Listed: refractive index, formation energy and static permittivity of 8 crystals that contain oxygen, computed with PBE in VASP.

| crystal | structure | long-wavelength refractive index | formation energy (eV/atom) | static relative permittivity |
|---|---|---|---|---|
| Sr2HfTiO6 | I4/m | 2.279 | -3.274 | 75 |
| Sr2ZrSnO6 | I4/m | 2.084 | -2.779 | 29 |
| ZrGeO4 | Cmmm | 2.229 | -2.439 | 27 |
| HfGeO4 | P-42_1m | 2.175 | -2.503 | 25 |
| Mg2GeSnO4 | Pm | 2.190 | -1.775 | 12 |
| CaV2O6 | C2/m | 1.942 | -2.641 | 12 |
| ZnBeO2 | Cm | 1.951 | -2.050 | 9 |
| SiGeO4 | C222_1 | 1.592 | -2.197 | 5 |

Where the static permittivity is higher, the formation energy is usually lower. Compare ZrGeO4 (static permittivity 27, formation energy -2.439 eV/atom) with CaV2O6 (static permittivity 12, formation energy -2.641 eV/atom). ZrGeO4 has the higher static permittivity, yet the higher formation energy.